Films that contain oxygen: minimum direct gap and electron affinity

The table below lists the minimum direct gap and electron affinity of 9 films that contain oxygen, all of which were calculated with r2SCAN+D3(BJ) in the unnamed code.

```
crystal          crystal structure    film  minimum direct gap (eV)  electron affinity (eV)
RbSrCO3F(11-20)              P-6m2   5.3 Å                     4.23                    1.17
Na2Be2O3(001)               P2_1/c   4.9 Å                     3.72                    1.32
LaScO3(100)                   Pnma   5.8 Å                     3.95                    1.76
KLaHf2O6(100)                I-42m   8.5 Å                     4.20                    2.00
ScTaO4(010)                   P2/c  17.0 Å                     4.60                    2.76
MgZnO2(010)                   C2/m   6.0 Å                     1.54                    3.51
Ga2O3(100)                    Pbcn   3.7 Å                     2.53                    4.40
Ag2SeO4(001)                  Fddd  15.7 Å                     1.06                    5.39
V2O5(100)                     Pmmn   8.8 Å                     1.77                    5.69
```

The minimum direct gap and the electron affinity appear to be inversely linked, since a larger minimum direct gap generally comes with a smaller electron affinity in this set. ScTaO4(010) does not follow this trend, however: its minimum direct gap is larger than that of Na2Be2O3(001) (4.60 eV against 3.72 eV), yet its electron affinity, 2.76 eV, is larger than the 1.32 eV of Na2Be2O3(001). The two ends of the range of electron affinity are V2O5(100), with the largest electron affinity of 5.69 eV, and RbSrCO3F(11-20), with the smallest electron affinity of 1.17 eV.